For this part of the work we calculated the electron affinity and band gap of 10 films that contain tellurium, using HSE06@PBE as implemented in GPAW, and the results are collected in the table below. Before these calculations, the crystal structures had been relaxed with r2SCAN.

```
crystal	crystal structure	film	electron affinity (eV)	band gap (eV)
Pb2TeSe(110)	P4mm	12.7 Å	3.56	1.22
GaTlTe2(100)	I4/mcm	8.4 Å	4.48	1.33
Cd2HgTe2S(010)	Imm2	8.9 Å	4.29	1.44
MgHg2Te3(100)	I-4m2	9.2 Å	3.94	1.66
YTeCl(11-20)	P6_3mc	6.4 Å	2.83	2.60
Zn2TeSe(11-20)	P3m1	8.4 Å	3.30	2.73
SrCaTe2(110)	P4/mmm	9.7 Å	2.26	2.74
K2Te(111)	antifluorite	19.0 Å	1.28	2.75
ZnTe(110)	zinc blende	4.3 Å	2.71	3.20
BaTeO3(001)	P2_1/m	13.5 Å	2.18	3.88
```

Among these crystals, BaTeO3(001) has the largest band gap, at 3.88 eV, while Pb2TeSe(110) has the smallest, at 1.22 eV. On the whole, crystals with a larger band gap tend to have a smaller electron affinity, although the trend is not without exceptions. This tendency does not hold everywhere. Cd2HgTe2S(010) has a larger band gap than Pb2TeSe(110) (1.44 eV against 1.22 eV), yet its electron affinity of 4.29 eV is larger than the 3.56 eV of Pb2TeSe(110). Although the band gap of Zn2TeSe(11-20) (2.73 eV) is very close to that of K2Te(111) (2.75 eV), the two differ clearly in electron affinity, with 3.30 eV against 1.28 eV.